The following entries cover 12 crystals that contain aluminium. Their density, maximum zone-centre phonon frequency without LO shift and mean nearest-neighbour distance are calculated values, obtained with PBEsol in VASP 6.6.1.

```
crystal       structure  density (g/cm³)  max. phonon at Γ, no LO shift (cm⁻¹)  mean nearest-neighbour distance (Å)
AlC2N              Pmm2            3.310                                1014.4                               1.6593
ScAlB2N4          P-42m            3.517                                 864.7                               1.7320
Al2InBN4           P3m1            4.644                                1140.2                               1.7982
Sc2AlGa3N6         P31m            4.687                                 715.2                               1.9425
YScAlN3            I4mm            4.814                                 751.0                               2.0625
Al5InP6            P31m            2.846                                 443.6                               2.3782
AlSbP2             P3m1            3.461                                 474.7                               2.4308
Al3In2As3P2        Imm2            4.166                                 404.8                               2.4579
Al2Ru             P-3m1            5.833                                 350.0                               2.5391
TiAl3        Cu3Au type            3.473                                 352.7                               2.7924
TiAl            WC type            3.838                                 343.5                               2.8349
AlSb           I4_1/amd            5.523                                 200.7                               2.8692
```

- In this table the highest maximum zone-centre phonon frequency without LO shift belongs to Al2InBN4 (1140.2 cm⁻¹) and the lowest to AlSb (200.7 cm⁻¹).
- Crystals with a larger mean nearest-neighbour distance tend to have a lower maximum zone-centre phonon frequency without LO shift, although the relation is not strict.
- One exception is Al2InBN4: its mean nearest-neighbour distance of 1.7982 Å is larger than the 1.6593 Å of AlC2N, but its maximum zone-centre phonon frequency without LO shift, 1140.2 cm⁻¹, is higher than that of AlC2N, 1014.4 cm⁻¹.
- Crystals that contain nitrogen, 5 in number, show a mean maximum zone-centre phonon frequency without LO shift of 897.1 cm⁻¹, compared with 367.1 cm⁻¹ for the rest.